The following table gives the band gap and density of 13 crystals of space group Pnma. The values are results of r2SCAN+rVV10 calculations carried out in the unnamed code. Only the mean atomic mass is not a computed value. It is given by the formula of each crystal.

```
crystal  band gap (eV)  density (g/cm³)  mean atomic mass (u)
ZrRuP              0.0              8.2                 74.42
TiPtSi             0.0             10.2                 90.34
NiSn               0.0              9.0                 88.70
MoAs               0.0              8.8                 85.44
HfPdSi             0.0             10.9                104.33
Sr3SiO             0.5              4.0                 61.39
As2Se3             0.9              5.2                 77.35
CuSbS2             1.0              5.0                 62.36
GeSe               1.0              5.3                 75.80
SnO                1.8              5.8                 67.35
MoO3               2.3              4.8                 35.99
CS2                3.0              1.7                 25.38
AsPO4              5.4              3.8                 28.32
```

On the whole, the mean atomic mass is lower where the band gap is larger. GeSe and Sr3SiO do not fit the pattern. With 1.0 eV, GeSe has a larger band gap than Sr3SiO with 0.5 eV, yet the mean atomic mass of GeSe (75.80 u) is higher than that of Sr3SiO (61.39 u). As2Se3 and ZrRuP likewise depart from the tendency. With 0.9 eV against 0.0 eV, As2Se3 has the larger band gap, but its mean atomic mass (77.35 u) is higher than that of ZrRuP (74.42 u). Dividing the table by whether the crystals contain oxygen gives a mean band gap of 2.5 eV for the 4 that do and 0.7 eV for those that do not.